This table holds the lattice parameter a, elastic constant C13, Young's modulus and Debye temperature of 12 crystals of space group I-42m that contain sulfur. All values were computed in MACE at the MACE-MPA-0 level.

```json
[
  {"crystal": "GaCu2BS4", "a (Å)": 5.0508, "C13 (GPa)": 72.6, "Young's modulus (GPa)": 92.8, "elastic Debye temperature (K)": 377.6},
  {"crystal": "MnIn2AgS4", "a (Å)": 5.8065, "C13 (GPa)": 40.8, "Young's modulus (GPa)": 34.0, "elastic Debye temperature (K)": 194.0},
  {"crystal": "Mg2ScCuS4", "a (Å)": 5.5828, "C13 (GPa)": 53.5, "Young's modulus (GPa)": 45.5, "elastic Debye temperature (K)": 298.2},
  {"crystal": "MnCu2PbS4", "a (Å)": 5.7629, "C13 (GPa)": 51.2, "Young's modulus (GPa)": 25.3, "elastic Debye temperature (K)": 161.3},
  {"crystal": "Mg2AlCuS4", "a (Å)": 5.5224, "C13 (GPa)": 53.8, "Young's modulus (GPa)": 62.8, "elastic Debye temperature (K)": 361.1},
  {"crystal": "Mg2InCuS4", "a (Å)": 5.6621, "C13 (GPa)": 50.0, "Young's modulus (GPa)": 59.0, "elastic Debye temperature (K)": 307.4},
  {"crystal": "Mg2InAgS4", "a (Å)": 5.8468, "C13 (GPa)": 47.1, "Young's modulus (GPa)": 42.5, "elastic Debye temperature (K)": 247.2},
  {"crystal": "Cu2PS4", "a (Å)": 5.4359, "C13 (GPa)": 35.0, "Young's modulus (GPa)": 47.0, "elastic Debye temperature (K)": 282.2},
  {"crystal": "ScGaAg2S4", "a (Å)": 5.6939, "C13 (GPa)": 47.9, "Young's modulus (GPa)": 35.6, "elastic Debye temperature (K)": 208.7},
  {"crystal": "TiMnCu2S4", "a (Å)": 5.4417, "C13 (GPa)": 60.9, "Young's modulus (GPa)": 48.9, "elastic Debye temperature (K)": 269.3},
  {"crystal": "ZnAg2SnS4", "a (Å)": 5.5682, "C13 (GPa)": 46.8, "Young's modulus (GPa)": 45.3, "elastic Debye temperature (K)": 221.7},
  {"crystal": "Mg2ZnHgS4", "a (Å)": 5.7493, "C13 (GPa)": 49.5, "Young's modulus (GPa)": 56.2, "elastic Debye temperature (K)": 269.9}
]
```

As a tendency, the crystals with the higher Young's moduli are those with the smaller lattice parameters a, with some exceptions. Mg2ZnHgS4 and ZnAg2SnS4 go the other way. Although the Young's modulus of Mg2ZnHgS4 is higher (56.2 GPa versus 45.3 GPa), its lattice parameter a of 5.7493 Å is larger than the 5.5682 Å found for ZnAg2SnS4. The largest lattice parameter a in the set belongs to Mg2InAgS4 at 5.8468 Å, the smallest to GaCu2BS4 at 5.0508 Å. The mean lattice parameter a is 5.4941 Å for the 7 crystals that contain copper and 5.7329 Å for those that do not.